Crystals of four elements, mean nearest-neighbour distance, density and formation energy

This table lists the mean nearest-neighbour distance, density and formation energy of 11 crystals of four elements, which I calculated with PBE in VASP. Unlike the other columns, the mean atomic mass needs no calculation beyond the formula.

| crystal | mean nearest-neighbour distance (Å) | mean atomic mass (u) | density (g/cm³) | formation energy (eV/atom) |
|---|---|---|---|---|
| Ga2Tl2Te3Se (Cmmm) | 2.80 | 126.25 | 6.7 | −0.41 |
| MnFeCoPd (P4mm) | 2.51 | 69.03 | 8.7 | 0.04 |
| MgRu6As2P2 (Amm2) | 2.44 | 76.59 | 8.7 | −0.39 |
| GaInB2Sb4 (Cm) | 2.43 | 86.65 | 5.7 | 0.34 |
| Ba2CaHf3O9 (P4/mmm) | 2.24 | 66.28 | 7.6 | −3.34 |
| GaInCdO4 (Imma) | 2.09 | 51.56 | 6.5 | −1.53 |
| ZrRu2MoN2 (P4mm) | 2.07 | 69.55 | 8.9 | 0.20 |
| Li2VGaO4 (P2/m) | 2.05 | 24.82 | 4.5 | −2.08 |
| Al2GaInN4 (R3m) | 1.94 | 36.82 | 5.0 | −0.70 |
| MnFeAs2O6 (R3m) | 1.87 | 35.66 | 4.5 | −1.27 |
| CoNiC2O6 (R-3) | 1.46 | 23.76 | 4.2 | −1.14 |

Most crystals with a higher mean atomic mass also come out with a larger mean nearest-neighbour distance. GaInB2Sb4 has a higher mean atomic mass than MnFeCoPd (86.65 u against 69.03 u), yet its mean nearest-neighbour distance is smaller (2.43 Å against 2.51 Å).

Volumes from PBE tend to be a little larger than measured, which makes the densities a little too low.